### Crystals of three elements, elastic constant C33 and mean nearest-neighbour distance

The data set covers 6 crystals of three elements. For each of them the table gives the elastic constant C33 and mean nearest-neighbour distance, calculated with r2SCAN in the unnamed plane-wave code.

\begin{tabular}{lrr}
\hline
crystal & C33 (GPa) & mean nearest-neighbour distance (Å) \\
\hline
Ta2NbN3 (P-6) & 677.19 & 2.08 \\
ZnHg4S5 (I-4m2) & 77.90 & 2.50 \\
Sc3GaAs4 (P3m1) & 92.20 & 2.60 \\
ZrHfBe10 (P6/mmm) & 288.76 & 2.24 \\
VWN2 (P-6m2) & 834.62 & 2.12 \\
HfTiGe2 (P4/mmm) & 266.41 & 2.65 \\
\hline
\end{tabular}

In this table VWN2 reaches the highest elastic constant C33, 834.62 GPa, while ZnHg4S5 has the lowest elastic constant C33, 77.90 GPa. As a rule, the elastic constant C33 is lower where the mean nearest-neighbour distance is larger, though not in every case. Against this tendency, the elastic constant C33 of HfTiGe2 (266.41 GPa) is higher than that of ZnHg4S5 (77.90 GPa), although HfTiGe2 has a larger mean nearest-neighbour distance (2.65 Å against 2.50 Å).